## Computed Young's modulus and mean nearest-neighbour distance for crystals of space group P4/mmm that contain selenium

Using UPET 0.3.1, the Young's modulus and mean nearest-neighbour distance of 14 crystals of space group P4/mmm that contain selenium were calculated with PET-MAD-S 1.6. The results are tabulated below.

| crystal | Young's modulus (GPa) | mean nearest-neighbour distance (Å) |
|---|---|---|
| SnPbSe2 | 61.3 | 3.06 |
| CaSnSe2 | 74.0 | 2.99 |
| HgSnTeSe | 57.0 | 2.97 |
| PtPb3TeSe3 | 67.0 | 2.96 |
| Ge2TeSe | 91.5 | 2.91 |
| ZnSnTeSe | 74.3 | 2.89 |
| NaSc2AgTe2Se2 | 84.1 | 2.88 |
| GaInSe2 | 61.2 | 2.85 |
| Hg3PtTeSe3 | 55.8 | 2.84 |
| Li3TlTeSe2 | 45.2 | 2.82 |
| ZnSnSeS | 76.4 | 2.76 |
| Lu2SeS | 112.4 | 2.75 |
| LiAsSe2 | 79.3 | 2.64 |
| SrLi4Se2Cl2 | 27.5 | 2.59 |

The mean nearest-neighbour distance is largest for SnPbSe2 and smallest for SrLi4Se2Cl2, with values of 3.06 Å and 2.59 Å respectively. Within this set, the mean nearest-neighbour distance and the Young's modulus vary without a clear connection. A similar mean nearest-neighbour distance, 2.76 Å for ZnSnSeS and 2.75 Å for Lu2SeS, is accompanied by a clearly different Young's modulus: 76.4 GPa and 112.4 GPa respectively.